## Comparing density and volume per atom among crystals that contain arsenic

Here we look at 13 crystals that contain arsenic. Their density and volume per atom, as listed below, are results of calculations with r2SCAN+rVV10, performed in the unnamed plane-wave code. Only the mean atomic mass is not a calculated quantity here, as it follows from the formula.

```
crystal     structure  mean atomic mass (u)  density (g/cm³)  volume per atom (Å³)
Al2B2AsN3        Pmm2                    24              2.9                  13.9
GaIn5As2P4         P1                    76              5.0                  25.3
As4Te4SeS        P2/m                    92              5.9                  26.1
B2AsN           P-4m2                    28              4.8                   9.5
In3SbAsP         Imm2                    95              5.4                  29.3
Sc4InBAs6        P3m1                    63              4.3                  24.3
SrTiNiAs2       I-4m2                    69              5.7                  20.0
GaInSbAs           Cm                    95              5.6                  28.3
In5As3P2          R3m                    86              5.3                  27.0
Al2B4AsN5          Cm                    20              2.7                  12.4
Ga3SbAsP         Imm2                    73              5.1                  23.5
Al2GaAs2P          Cm                    51              3.9                  21.8
GaAsP2S6           R3                    40              2.9                  22.6
```

When we compare mean atomic mass and volume per atom, we find that the two tend to rise together: a higher mean atomic mass mostly goes with a larger volume per atom. Not every crystal fits this picture. For SrTiNiAs2 the mean atomic mass is 69 u, which is higher than the 40 u of GaAsP2S6, but for GaAsP2S6 the volume per atom is 22.6 Å³, and that of SrTiNiAs2, 20.0 Å³, is smaller.

The volume per atom ranges from 9.5 Å³ for B2AsN to 29.3 Å³ for In3SbAsP. Of the crystals in the table, 3 contain nitrogen. Their mean volume per atom is 11.9 Å³, whereas the remaining crystals have a mean of 24.8 Å³.